**Calculated outward shift of the neighbours and maximum shift of a host atom of point defects in crystals that contain nitrogen**

The table below lists the outward shift of the neighbours and maximum shift of a host atom of 10 point defects in crystals that contain nitrogen, all calculated with PBEsol in VASP 6.6.1.

| crystal | crystal structure | defect | mean outward shift of neighbours (Å) | max. shift of a host atom (Å) |
|---|---|---|---|---|
| TiTa2N3 | I4/mmm | Ti-on-Ta antisite, cell of 30 atoms | -0.030 | 0.1 |
| Zr2Hf2C3N | R-3m | N-on-C antisite (next to 3 Hf and 3 Zr), cell of 32 atoms | 0.007 | 0.0 |
| Ti2TaWN2 | P4mm | Ti vacancy (site 1 of 2), cell of 23 atoms | 0.033 | 0.2 |
| ZrHf4N5 | I4/m | N vacancy (next to 5 Hf and 1 Zr), cell of 29 atoms | 0.041 | 0.1 |
| Zr2HfN3 | I4/mmm | N vacancy (next to 1 Hf and 5 Zr), cell of 29 atoms | 0.053 | 0.1 |
| InAlN2 | P3m1 | In vacancy (site 1 of 3), cell of 35 atoms | 0.063 | 0.2 |
| ScAl2N3 | P3m1 | Sc vacancy, cell of 23 atoms | 0.158 | 0.2 |
| YSc2InN4 | I-4m2 | Sc vacancy (site 1 of 2), cell of 31 atoms | 0.182 | 0.2 |
| Ge3N4 | Fd-3m | Ge vacancy (4-fold site), cell of 27 atoms | 0.276 | 0.3 |
| Al3Ga3PN5 | P3m1 | P-on-N antisite (site 1 of 5), cell of 36 atoms | 0.328 | 0.6 |

On the whole, crystals with a larger maximum shift of a host atom also have a larger outward shift of the neighbours, although the pattern is not perfect. The Ti vacancy in Ti2TaWN2 and the N vacancy in Zr2HfN3 are a case where the tendency fails, since the Ti vacancy in Ti2TaWN2 has the larger maximum shift of a host atom (0.2 Å compared with 0.1 Å) but an outward shift of the neighbours that is smaller (0.033 Å compared with 0.053 Å). For the 3 crystals that contain zirconium, the average outward shift of the neighbours comes to 0.034 Å, against 0.144 Å for the remaining crystals. The outward shift of the neighbours ranges from -0.030 Å for the Ti-on-Ta antisite in TiTa2N3 up to 0.328 Å for the P-on-N antisite in Al3Ga3PN5.